**Crystals that contain phosphorus and their volume per atom and formation energy**

Calculations with rev-vdW-DF2 in VASP 6.6.1 provided the volume per atom and formation energy for the 15 crystals that contain phosphorus in the following table.

| crystal | structure | volume per atom (Å³) | formation energy (eV/atom) |
|---|---|---|---|
| MnBi2P2I2 | R-3m | 27.7 | -0.1880 |
| RuPI | P-6m2 | 21.2 | 0.1577 |
| CrPCl | P3m1 | 18.9 | -0.3950 |
| Mo3As2P | P-62c | 15.6 | -0.3562 |
| TiNiP2Se6 | C2 | 22.7 | -0.3428 |
| AlGa2B3P6 | P3m1 | 17.0 | 0.0800 |
| B3PN2 | C2/m | 11.0 | -0.5778 |
| AlPN2 | Pmma | 11.7 | -0.2171 |
| PTeF | P-6m2 | 18.9 | -0.1017 |
| Cr2PCl | P4mm | 16.8 | -0.0927 |
| Zn4P3 | R-3m | 16.7 | 0.1054 |
| AlB5P6 | Amm2 | 17.0 | 0.1084 |
| AlBP2 | P3m1 | 15.2 | -0.0047 |
| Ge2SbPTe5 | P3m1 | 28.1 | -0.0234 |
| AlSbPN | P3m1 | 19.5 | -0.2307 |

For volume per atom, the extremes are Ge2SbPTe5 with 28.1 Å³ and B3PN2 with 11.0 Å³. The formation energy and the volume per atom show no clear relation in this table. Whether every crystal listed here can actually be made is not something these calculations reveal, and some are known only on paper.